# Band gaps of crystals that contain oxygen

We calculated the band gaps of 9 crystals that contain oxygen. The method was rSCAN, and the program was VASP. The atomic positions and cells had been relaxed with r2SCAN before these runs. Note one point about the mean atomic mass. It is taken from the formula, not calculated. Keep in mind that these calculations do not show whether every crystal can be made. Some exist only on paper.

| crystal | structure | band gap (eV) | mean atomic mass (u) |
|---|---|---|---|
| SnO2 | rutile | 1.76 | 50 |
| ZrTi2GeO8 | Cm | 2.90 | 32 |
| ZrSnPb2O6 | P4/mmm | 2.90 | 72 |
| Al2O3 | R-3c | 7.14 | 20 |
| K2CO3 | C2/c | 4.57 | 23 |
| SrLaCuO4 | Cmcm | 0.00 | 51 |
| MgZr2ZnO6 | Cm | 3.21 | 37 |
| TaNO | C2/m | 2.61 | 70 |
| Ba2TaOsO6 | P4/mmm | 0.00 | 74 |

The table shows a trend. When the band gap is larger, the mean atomic mass is mostly lower. Among the departures from this tendency is ZrSnPb2O6. Its band gap of 2.90 eV exceeds the 1.76 eV of SnO2, whereas its mean atomic mass (72 u) is higher than the 50 u found for SnO2.